The table lists 8 crystals of space group Pm-3m with their lattice parameter a and minimum optical phonon frequency. I calculated all values with revPBE in SIESTA.

| crystal | a (Å) | min. optical phonon at Γ (cm⁻¹) |
|---|---|---|
| Ca3SiO | 4.76 | 52 |
| Mn3AlC | 3.83 | 210 |
| Ta3AlC | 4.30 | 128 |
| Ca3PbO | 4.92 | 67 |
| Sc3AlC | 4.54 | 188 |
| Ca3SnO | 4.89 | 81 |
| Ti3AlC | 4.20 | 218 |
| Mg4N | 4.47 | 214 |

Of all entries, Ti3AlC shows the highest minimum optical phonon frequency, 218 cm⁻¹. At the other end is Ca3SiO, with 52 cm⁻¹. On the whole, a larger lattice parameter a mostly comes with a lower minimum optical phonon frequency here. Ca3PbO and Ca3SiO do not fit the tendency. With 4.92 Å against 4.76 Å, Ca3PbO has the larger lattice parameter a, while its minimum optical phonon frequency of 67 cm⁻¹ is higher than the 52 cm⁻¹ of Ca3SiO.